On the mean nearest-neighbour distance, minimum optical phonon frequency and elastic constant C11 of crystals that contain sulfur

We calculated the mean nearest-neighbour distance, minimum optical phonon frequency and elastic constant C11 of 6 crystals that contain sulfur with SevenNet-l3i5, using SevenNet 0.13.0, and the results are given below.

```
crystal    structure  mean nearest-neighbour distance (Å)  min. optical phonon at Γ (cm⁻¹)  C11 (GPa)
Al3GaS6          R-3                                 2.39                           101.81      146.2
GaTlCu2S4        I-4                                 2.35                            64.78       84.0
Mo4SeS7          R3m                                 2.43                            39.21       81.8
Cd2HgSeS2       P3m1                                 2.59                            26.34       73.6
Mg6Se5S           R3                                 2.54                            62.21       71.8
ZnPbS2          R-3m                                 2.70                           −88.18       65.3
```

Where the minimum optical phonon frequency was higher, the mean nearest-neighbour distance was usually smaller. This did not hold for Al3GaS6 and GaTlCu2S4. Al3GaS6 had a higher minimum optical phonon frequency (101.81 cm⁻¹, against 64.78 cm⁻¹ for GaTlCu2S4), and yet its mean nearest-neighbour distance was larger: 2.39 Å against 2.35 Å.

The phonon frequencies were tabulated with imaginary values given as negative numbers, so a negative entry marked the structure as not stable in this form.